# Crystals that contain tungsten: calculated formation energies

The following table gives calculated formation energies for 12 crystals that contain tungsten. The calculations used PBE and were carried out in CP2K. Do not count the mean atomic mass among the computed results. It is fixed by the formula.

```
crystal     structure  formation energy (eV/atom)  mean atomic mass (u)
WMo3             Cmmm                        0.00                   118
W7Mo            P-4m2                        0.09                   173
WMo7N8           P3m1                       -0.46                    60
HfW3Si3Ge          Pm                       -0.09                   111
WO3              Pbca                       -2.28                    58
Zr2TiWSi4          Pm                       -0.63                    66
LiNbWO6            R3                       -2.42                    42
TaW3Si6Ge2       C2/m                       -0.25                    87
HfTiWN3          P3m1                       -1.16                    75
ZrWO5            Amm2                       -2.62                    51
TaWMoAs2P          Cm                       -0.32                   107
Hf3Ta2WN6         P-6                       -1.32                    97
```

Sorting by mean atomic mass and by formation energy gives broadly similar orders, since crystals with a higher mean atomic mass tend to have a higher formation energy. When Hf3Ta2WN6 and WMo7N8 are compared, the tendency is reversed: Hf3Ta2WN6 has the higher mean atomic mass, 97 u against 60 u, yet its formation energy is lower, -1.32 eV/atom against -0.46 eV/atom. Of the crystals listed, W7Mo has the highest formation energy (0.09 eV/atom) and ZrWO5 has the lowest formation energy (-2.62 eV/atom).